Calculations with HSE06 in VASP 6.6.1 give the effective hole mass, effective electron mass and band gap of 6 crystals with the half-Heusler structure. The table collects the results. The structures used here come from an earlier relaxation with r2SCAN. The column for mean atomic mass is taken from the formula alone, not from the calculations.

| crystal | mean atomic mass (u) | hole mass (mₑ) | electron mass (mₑ) | band gap (eV) |
|---|---|---|---|---|
| NbRhSi | 74.6 | 0.44 | 0.22 | 1.2 |
| NbInPt | 134.3 | 0.23 | 0.18 | 1.0 |
| NbGaPt | 119.2 | 0.24 | 0.18 | 1.1 |
| HfNiGe | 103.3 | 0.43 | 0.47 | 0.7 |
| NbRhGe | 89.5 | 0.45 | 0.24 | 1.4 |
| NbTlPt | 164.1 | 0.23 | 0.73 | 1.1 |

Of the crystals listed, 3 contain platinum. Their mean effective hole mass is 0.23 mₑ. The mean for the remainder is 0.44 mₑ. The mean atomic mass and the effective hole mass tend to move in opposite directions. Where the mean atomic mass is higher, the effective hole mass is mostly smaller. Compare NbRhGe and NbRhSi. The mean atomic mass of NbRhGe is higher, at 89.5 u against 74.6 u. Yet its effective hole mass is larger: 0.45 mₑ against 0.44 mₑ.